For 14 crystals that contain rhodium, the formation energy, shear modulus and elastic constant C44 were calculated with PBE in GPAW and collected in the table below.

| crystal | structure | formation energy (eV/atom) | shear modulus (GPa) | C44 (GPa) |
|---|---|---|---|---|
| TaCo2Rh | P4/mmm | -0.336 | 139 | 177.2 |
| HfRh3 | Cu3Au type | -0.729 | 115 | 148.0 |
| TaMnAlRh | F-43m | -0.542 | 114 | 115.1 |
| CoRh | WC type | 0.048 | 111 | 91.7 |
| AlRh | CsCl type | -1.054 | 87 | 105.2 |
| MnRh | CsCl type | -0.155 | 85 | 108.0 |
| Pd3Rh | Cu3Au type | 0.075 | 67 | 93.8 |
| CuRh2Sn | Heusler | -0.332 | 63 | 95.5 |
| Rh3Ge | Cu3Au type | -0.197 | 58 | 100.5 |
| MgRh | CsCl type | -0.446 | 57 | 72.2 |
| Zr2Rh2BiSb | R3m | -0.862 | 57 | 56.3 |
| ZnRhIrGe | F-43m | -0.325 | 44 | 59.3 |
| CaRh2O4 | spinel | -1.325 | 31 | 57.5 |
| Y2ZnRh | P4/mmm | -0.609 | 31 | 31.3 |

No crystal in the table exceeded TaCo2Rh in elastic constant C44, which came to 177.2 GPa, and none fell below Y2ZnRh, at 31.3 GPa. The crystals with the higher elastic constant C44 generally also had the higher shear modulus. The tendency did not hold for Rh3Ge and CoRh. With a higher elastic constant C44 (100.5 GPa against 91.7 GPa), Rh3Ge nevertheless had the lower shear modulus of the two (58 GPa against 111 GPa).